# Calculated values of density of states near the Fermi level and work function across films with (0001) faces

For 11 films with (0001) faces, the density of states near the Fermi level and work function were calculated with PBE using CP2K 2026.2, and the results are collected in the table below.

| crystal | crystal structure | film | DOS within 0.2 eV of the Fermi level (states/eV per atom) | work function (eV) |
|---|---|---|---|---|
| NbSi2(0001) | P6_222 | 6.6 Å | 0.92 | 4.165 |
| Al2Co3(0001) | – | 10 Å, Al at the surface | 0.87 | 4.325 |
| Zn(0001) | hcp | 7.4 Å | 0.23 | 4.346 |
| TaSi2(0001) | P6_222 | 6.6 Å | 0.85 | 4.375 |
| Zn3Cu(0001) | P6_3/mmc | 6.4 Å | 0.35 | 4.390 |
| Ag(0001) | – | 14 Å, Ag at the surface | 0.30 | 4.436 |
| Zr3N2(0001) | R-3c | 10.5 Å | 0.75 | 4.513 |
| Hf(0001) | hcp | 12.6 Å | 1.16 | 4.565 |
| Ti3Se4(0001) | P6_3/m | 7.1 Å | 0.90 | 4.619 |
| Te5Se2(0001) | – | 14 Å, Se at the surface | 0.35 | 5.115 |
| Pd(0001) | hcp | 13.9 Å | 2.38 | 5.167 |

Sorting by density of states near the Fermi level does not bring the work function into any recognisable order.